The following table holds the formation energy and lattice parameter a of 11 crystals of the CsCl type. All values come from calculations with revTPSS in VASP.

```
crystal  formation energy (eV/atom)  a (Å)
LaZn                          -0.27   3.68
ZrOs                          -0.54   3.25
HfOs                          -0.70   3.22
TiRu                          -0.77   3.06
InRh                          -0.47   3.19
TiOs                          -0.72   3.07
RuMo                           0.35   3.09
RuSi                          -0.78   2.91
ZnCu                          -0.11   2.89
TiCo                          -0.41   2.95
PtIr                           0.41   3.10
```

We find no clear connection between the lattice parameter a and the formation energy here. The mean formation energy is -0.65 eV/atom among the 3 crystals that contain osmium and -0.26 eV/atom among the others.